In the table that follows, 14 films with (110) faces are listed together with their ionisation energy, band gap and electron affinity, as calculated with HSE06@PBE in GPAW. The structures used here had previously been relaxed with PBEsol.

```
crystal,crystal structure,film,ionisation energy (eV),band gap (eV),electron affinity (eV)
C(110),diamond,"6.3 Å, H-capped",3.9,3.02,0.867
GeSnTeSe(110),P4mm,11.8 Å,4.4,0.84,3.561
GaAlN2(110),P4/mmm,10.4 Å,5.1,1.84,3.254
MgPbSe2(110),–,"9 Å, Mg at the surface",5.2,1.75,3.424
BPC2(110),–,"11 Å, B at the surface",5.2,0.81,4.372
BAs(110),zinc blende,21.9 Å,5.4,1.01,4.375
InP(110),zinc blende,22.8 Å,5.6,1.59,3.968
Cs2PtH6(110),Fm-3m,12.5 Å,5.9,4.74,1.170
LiAgCl2(110),P4/mmm,8.0 Å,6.0,2.86,3.131
CsBr(110),CsCl type,6.0 Å,6.1,5.03,1.075
MgSiN2(110),I-42d,8.1 Å,6.2,3.84,2.407
Sr2InPO6(110),Fm-3m,8.2 Å,6.4,1.73,4.678
Zn3Se2S(110),–,"12 Å, S at the surface",6.4,2.71,3.696
AgCl(110),rock salt,15.4 Å,6.6,2.41,4.232
```

Of all entries, the band gap of CsBr(110) is the largest, with 5.03 eV. The band gap of BPC2(110) is the smallest, with 0.81 eV. As a rule, though not without exceptions, the crystals with the larger electron affinities are those with the smaller band gaps. An exception is provided by Sr2InPO6(110) and GeSnTeSe(110). The electron affinity is larger for Sr2InPO6(110), at 4.678 eV compared with 3.561 eV, yet the band gap of Sr2InPO6(110) is larger, at 1.73 eV compared with 0.84 eV. Cs2PtH6(110) and C(110) constitute a further case in which the tendency is not obeyed. Despite the larger electron affinity of Cs2PtH6(110) (1.170 eV, as against 0.867 eV), the band gap calculated for Cs2PtH6(110), 4.74 eV, is larger than the 3.02 eV of C(110). A mean band gap of 1.38 eV is obtained for the 3 crystals that contain phosphorus, as compared with 2.73 eV for the others.